# Table of maximum atomic spin moment and formation energy: crystals of space group C222 that contain oxygen

For 11 crystals of space group C222 that contain oxygen, maximum atomic spin moment and formation energy were calculated with PBEsol in GPAW, and the table gives the results. Mean atomic mass needs no calculation and is derived from the formula.

| crystal | mean atomic mass (u) | max. spin moment of an atom (μB) | formation energy (eV/atom) |
|---|---|---|---|
| Ta2NbVO8 | 53 | 2.194 | −2.58 |
| HfTiV2O8 | 38 | 0.941 | −2.77 |
| TaNb2VO8 | 45 | 1.842 | −2.58 |
| Nb3VO8 | 38 | 0.749 | −2.56 |
| Ti3VO8 | 27 | 0.841 | −2.89 |
| ZrHfRu2O8 | 50 | 1.025 | −2.10 |
| ZrHfV2O8 | 42 | 0.972 | −2.85 |
| Zr2HfVO8 | 45 | 0.955 | −3.15 |
| HfNbV2O8 | 42 | 1.385 | −2.70 |
| NbV3O8 | 31 | 1.271 | −2.43 |
| Hf2NbVO8 | 52 | 1.692 | −2.99 |

The largest maximum atomic spin moment is that of Ta2NbVO8, at 2.194 μB, and the smallest is that of Nb3VO8, at 0.749 μB. A higher mean atomic mass tends to go with a larger maximum atomic spin moment, though not without exceptions. Zr2HfVO8 and NbV3O8 go against this tendency. The mean atomic mass of Zr2HfVO8 is 45 u and that of NbV3O8 is 31 u, but the maximum atomic spin moment of Zr2HfVO8, 0.955 μB, is smaller than that of NbV3O8, 1.271 μB. Maximum atomic spin moment values of 1.025 μB for ZrHfRu2O8 and 1.385 μB for HfNbV2O8 give another exception: the maximum atomic spin moment of ZrHfRu2O8 is smaller, although its mean atomic mass is higher (50 u against 42 u). The maximum atomic spin moment averages 1.522 μB among the 6 crystals that contain niobium and 0.947 μB among the rest.

Not all of these crystals are necessarily possible to make, which these calculations cannot show, and some exist only on paper.